Comparing formation energy, density and lattice parameter a across crystals of space group Pm-3m that contain silicon

The table lists the formation energy, density and lattice parameter a of 6 crystals of space group Pm-3m that contain silicon. All values were calculated with vdW-DF-C09 in SIESTA.

```
crystal,formation energy (eV/atom),density (g/cm³),a (Å)
Mg3SiO,-1.1314,2.6,4.225
Ca3SiO,-1.7155,2.7,4.662
Ti3NiSi8,-0.1442,3.6,5.833
Sr3SiO,-1.5998,4.1,4.991
Co3NiSi8,-0.5097,5.0,5.359
NiRu3Si8,-0.2945,5.5,5.615
```

The largest lattice parameter a belongs to Ti3NiSi8, with 5.833 Å. The smallest lattice parameter a belongs to Mg3SiO, with 4.225 Å. There is a trend in the table. Crystals with a higher formation energy tend to have a larger lattice parameter a. Mg3SiO and Ca3SiO go against this trend. The formation energy of Mg3SiO is higher (-1.1314 eV/atom against -1.7155 eV/atom). But its lattice parameter a is smaller (4.225 Å against 4.662 Å). In the series Mg3SiO 4.225 Å, Ca3SiO 4.662 Å, Sr3SiO 4.991 Å, one element moves down its group. The lattice parameter a goes up every time. The mean lattice parameter a is 4.626 Å for the 3 crystals that contain oxygen. It is 5.602 Å for the other crystals.